**Table of net spin moment per atom, mean nearest-neighbour distance and density: crystals of space group C2/m that contain platinum**

We calculated net spin moment per atom, mean nearest-neighbour distance and density for 11 crystals of space group C2/m that contain platinum with PBE, running VASP. The values follow. The mean atomic mass column follows directly from each formula.

```
crystal      net moment per atom (μB)  mean nearest-neighbour distance (Å)  density (g/cm³)  mean atomic mass (u)
Fe3Ni5Pt2                        1.20                                 2.53             11.5                  85.1
Fe2NiPt                          1.63                                 2.55             11.9                  91.4
Fe3NiAg2Pt6                      1.05                                 2.67             15.0                 134.4
CrPtO2                           0.00                                 1.99             10.3                  69.8
Co2NiPdPt2                       0.93                                 2.63             13.9                 112.2
Fe4Ni3Pt                         1.63                                 2.51             10.3                  74.3
Fe3CoPt4                         1.54                                 2.67             15.0                 125.8
Ni2Pt                            0.58                                 2.51             13.7                 104.2
ZnNi3Pt2                         0.27                                 2.60             13.4                 105.3
Fe2Pt                            1.95                                 2.56             12.7                 102.3
PtMoPb2H12                       0.14                                 1.79              6.3                  44.8
```

Where the mean atomic mass is higher, the mean nearest-neighbour distance is mostly larger too. Ni2Pt and Fe2NiPt go against this tendency. The mean atomic mass of Ni2Pt is 104.2 u and that of Fe2NiPt is 91.4 u, but the mean nearest-neighbour distance of Ni2Pt, 2.51 Å, is smaller than that of Fe2NiPt, 2.55 Å.